## Computed density of states near the Fermi level and mean nearest-neighbour distance for a set of crystals of space group P6_3/mmc

Calculations with r2SCAN, carried out in VASP 6.6.1, gave the density of states near the Fermi level and mean nearest-neighbour distance of 13 crystals of space group P6_3/mmc shown in the table. The mean atomic mass was not calculated but followed directly from the formula of each crystal.

```
crystal,mean atomic mass (u),DOS within 0.2 eV of the Fermi level (states/eV per atom),mean nearest-neighbour distance (Å)
WB2,68.5,0.1,1.94
Ru2B3,46.9,0.2,2.05
Cr2AlC,35.7,0.7,2.13
V2AsC,47.2,0.6,2.19
Zr2MoN,73.1,1.0,2.45
Pt2Ge,154.3,0.4,2.56
HgSe,139.8,0.3,2.62
CoPd3,94.5,1.1,2.68
TiSb,84.8,1.4,2.74
Li2MgCd,37.6,0.4,2.77
Ta3Al,142.5,1.2,2.88
Hf3Pt,182.6,0.9,2.90
La2Tl,160.7,1.4,3.36
```

Crystals with a higher density of states near the Fermi level generally had a larger mean nearest-neighbour distance, although the trend was not strict. The trend was broken by Zr2MoN and Li2MgCd: although the density of states near the Fermi level was higher for Zr2MoN (1.0 states/eV per atom) than for Li2MgCd (0.4 states/eV per atom), the mean nearest-neighbour distance of Zr2MoN was smaller, at 2.45 Å against 2.77 Å. Cr2AlC and HgSe also ran counter to the tendency, in that Cr2AlC had a higher density of states near the Fermi level than HgSe (0.7 states/eV per atom and 0.3 states/eV per atom, respectively) but a mean nearest-neighbour distance that was smaller (2.13 Å compared with 2.62 Å). The largest mean nearest-neighbour distance in the set belonged to La2Tl, at 3.36 Å, while WB2 had the smallest mean nearest-neighbour distance, at 1.94 Å.